### Table of crystals that contain germanium: Poisson's ratio, elastic constant C44, maximum zone-centre phonon frequency without LO shift and minimum optical phonon frequency

With SevenNet-0 in SevenNet, the Poisson's ratio, elastic constant C44, maximum zone-centre phonon frequency without LO shift and minimum optical phonon frequency were calculated for 8 crystals that contain germanium. The results are listed in the table.

```
crystal             Poisson's ratio  C44 (GPa)  max. phonon at Γ, no LO shift (cm⁻¹)  min. optical phonon at Γ (cm⁻¹)
Nb4Co7Ge6 (Im-3m)             0.362         57                                266.66                               57
Cs4TiGeCl12 (R-3m)            0.369          2                                328.75                               18
NiPdSiGe (P4mm)               0.440         17                                277.66                               59
NiPdSiGe (Pmm2)               0.440         17                                277.53                               59
Mg2ZrGeO6 (R3)                0.284         63                                648.68                              157
ScZn2Ge (P4/mmm)              0.393         18                                227.54                               49
Cd2SiGeO6 (R3)                0.360         26                                700.89                              102
CrFeCoGe (F-43m)              0.474          8                                209.06                               43
```

When the crystals are compared, a higher elastic constant C44 is usually matched by a lower Poisson's ratio. Against this tendency, the Poisson's ratio of NiPdSiGe (P4mm) (0.440) is higher than that of Cs4TiGeCl12 (0.369), although NiPdSiGe (P4mm) has a higher elastic constant C44 (17 GPa against 2 GPa). At the top of the range in elastic constant C44 stands Mg2ZrGeO6, with 63 GPa. At the bottom stands Cs4TiGeCl12, with 2 GPa.